## Calculated outward shift of the neighbours and maximum shift of a host atom of point defects in crystals that contain indium

For 13 point defects in crystals that contain indium, this entry gives outward shift of the neighbours and maximum shift of a host atom as obtained from LDA calculations in VASP 6.6.1.

| crystal | crystal structure | defect | mean outward shift of neighbours (Å) | max. shift of a host atom (Å) |
|---|---|---|---|---|
| AlGaIn2SbAs3 | Pm | In-on-Sb antisite, cell of 32 atoms | -0.032 | 0.452 |
| In3Sb | Cu3Au type | Sb-on-In antisite, cell of 32 atoms | 0.000 | 0.056 |
| Al3In2As3P2 | R3m | Al-on-As antisite (next to 3 Al and 1 In), cell of 30 atoms | 0.065 | 0.090 |
| InBP2 | R3m | In vacancy, cell of 27 atoms | -0.406 | 0.595 |
| Ga5InSbP5 | P3m1 | P-on-Ga antisite (site 4 of 5), cell of 36 atoms | 0.045 | 0.130 |
| In3AsP2 | P3m1 | In-on-P antisite (site 2 of 2), cell of 24 atoms | 0.167 | 0.173 |
| LiInO | Cmmm | O vacancy, −0.8% biaxial strain in the (110) plane, cell of 23 atoms | 0.152 | 0.209 |
| AlInS3 | P6_3/mmc | In vacancy, cell of 29 atoms | -0.025 | 0.214 |
| ScZnInO4 | R3m | O vacancy (next to 3 In and 1 Zn), cell of 27 atoms | -0.100 | 0.311 |
| In2Ge2O7 | Fd-3m | In vacancy, cell of 43 atoms | 0.112 | 0.121 |
| AlGaIn4N6 | P3m1 | In vacancy (site 3 of 4), cell of 35 atoms | 0.111 | 0.184 |
| In2AsP | Pmm2 | As vacancy, +1% biaxial strain in the (100) plane, cell of 31 atoms | -0.328 | 0.474 |
| AlGa3In2Sb6 | P3m1 | In vacancy (site 2 of 2), cell of 35 atoms | -0.491 | 0.522 |

Crystals with a larger outward shift of the neighbours tend to have a smaller maximum shift of a host atom. The O vacancy in LiInO runs against this tendency: its outward shift of the neighbours of 0.152 Å is larger than that of the Sb-on-In antisite in In3Sb (0.000 Å), yet its maximum shift of a host atom, 0.209 Å, is larger than the 0.056 Å of the Sb-on-In antisite in In3Sb. The In vacancy in InBP2 shows the largest maximum shift of a host atom in the table (0.595 Å), while the Sb-on-In antisite in In3Sb shows the smallest (0.056 Å).